**Table of formation energy, mean nearest-neighbour distance and density for crystals that contain silicon**

This table collects calculated formation energy, mean nearest-neighbour distance and density for 9 crystals that contain silicon, obtained with PBEsol in the unnamed code. The mean atomic mass is not a result of the calculations but follows from the formula.

```
crystal           formation energy (eV/atom)  mean nearest-neighbour distance (Å)  mean atomic mass (u)  density (g/cm³)
Zr3HfSi4 (Pmmm)                       -0.616                                2.729                    71            6.753
Sr5W5Si6 (Cm)                          0.202                                2.629                    95            6.870
Ti4Al3Si5 (Cm)                        -0.562                                2.558                    34            3.922
ZrHfTi2Si4 (P-1)                      -0.882                                2.520                    60            6.271
ZrTi2VSi8 (Amm2)                      -0.597                                2.489                    39            4.497
CrSi2 (P6_222)                        -0.468                                2.453                    36            5.168
CoNiRuSi6 (Imm2)                      -0.483                                2.318                    43            5.348
VCoSi (Pnma)                          -0.666                                2.310                    46            6.545
Co4SiGe (P-6m2)                       -0.298                                2.300                    56            8.695
```

Most crystals with a higher mean atomic mass also show a higher density. Zr3HfSi4 and Co4SiGe are one exception to this tendency: Zr3HfSi4 has the higher mean atomic mass (71 u against 56 u), yet its density is lower (6.753 g/cm³ against 8.695 g/cm³). The lower density of Zr3HfSi4 does not come from lighter atoms, since its atoms are the heavier ones. It comes from the room they take up. The volume per atom is 17.35 Å³ for Zr3HfSi4 and 10.71 Å³ for Co4SiGe. Since density is mass over volume per atom, this settles the comparison.